For 9 crystals that contain cadmium I calculated the longitudinal speed of sound and mean nearest-neighbour distance with PBEsol, running the calculations in VASP 6.6.1. The results are in the table that follows.

```json
[
  {"crystal": "MgCdSi2As4 (I-4)", "longitudinal speed of sound (km/s)": 4.9, "mean nearest-neighbour distance (Å)": 2.4282},
  {"crystal": "CdHg2Se3 (Cmc2_1)", "longitudinal speed of sound (km/s)": 3.1, "mean nearest-neighbour distance (Å)": 2.6461},
  {"crystal": "Cd3HgSe2S2 (P3m1)", "longitudinal speed of sound (km/s)": 3.6, "mean nearest-neighbour distance (Å)": 2.5706},
  {"crystal": "MnCd2 (P4/mmm)", "longitudinal speed of sound (km/s)": 3.7, "mean nearest-neighbour distance (Å)": 2.7472},
  {"crystal": "MgCdSe2 (P-6m2)", "longitudinal speed of sound (km/s)": 4.0, "mean nearest-neighbour distance (Å)": 2.6282},
  {"crystal": "Zn3CdO4 (P-43m)", "longitudinal speed of sound (km/s)": 5.4, "mean nearest-neighbour distance (Å)": 2.0084},
  {"crystal": "LiCdSb (P6_3mc)", "longitudinal speed of sound (km/s)": 3.4, "mean nearest-neighbour distance (Å)": 2.8774},
  {"crystal": "CdPtS2 (P4/mmm)", "longitudinal speed of sound (km/s)": 4.4, "mean nearest-neighbour distance (Å)": 2.5782},
  {"crystal": "CaZn2CdO4 (Amm2)", "longitudinal speed of sound (km/s)": 5.1, "mean nearest-neighbour distance (Å)": 2.0277}
]
```

As a tendency, the mean nearest-neighbour distance falls as the longitudinal speed of sound rises in this table. The tendency does not hold for MgCdSe2 and Cd3HgSe2S2. The longitudinal speed of sound of MgCdSe2 is 4.0 km/s and that of Cd3HgSe2S2 is 3.6 km/s, but the mean nearest-neighbour distance of MgCdSe2, 2.6282 Å, is larger than the 2.5706 Å of Cd3HgSe2S2. The largest mean nearest-neighbour distance in the table belongs to LiCdSb, at 2.8774 Å, and the smallest to Zn3CdO4, at 2.0084 Å.